The table lists 10 point defects in crystals that contain gallium. For each, it gives the distance to the site's neighbours and change in volume per atom. All values were calculated with r2SCAN in VASP.

| crystal | crystal structure | defect | mean distance to neighbours (Å) | change in volume (%) |
|---|---|---|---|---|
| GaB4N5 | R3m | 6.67% C | 1.547 | 0.275 |
| Ga2O3 | R-3c | 25% Zr | 2.146 | 15.941 |
| AgGaS2 | I-42d | 25% Pt | 2.412 | −2.322 |
| AlGaAsP | P3m1 | S-doped, cell of 36 atoms | 2.449 | −0.339 |
| AlGaIn4P6 | P3m1 | As-doped, cell of 36 atoms | 2.501 | 0.576 |
| Ga3In3Sb5P | Pm | 10% Si | 2.554 | −2.331 |
| GaIn2As3 | I-4m2 | 25% Cd | 2.624 | −0.563 |
| GaInSb2 | R3m | Zn-doped, −1.5% biaxial strain in the (0001) plane, cell of 28 atoms | 2.641 | 0.063 |
| GaSb | wurtzite | 12.5% Ge | 2.722 | 1.242 |
| Ga3SbAs2 | P3m1 | 16.7% Sn | 2.816 | 5.411 |

Compare the distance to the site's neighbours with the change in volume per atom. No clear pattern appears.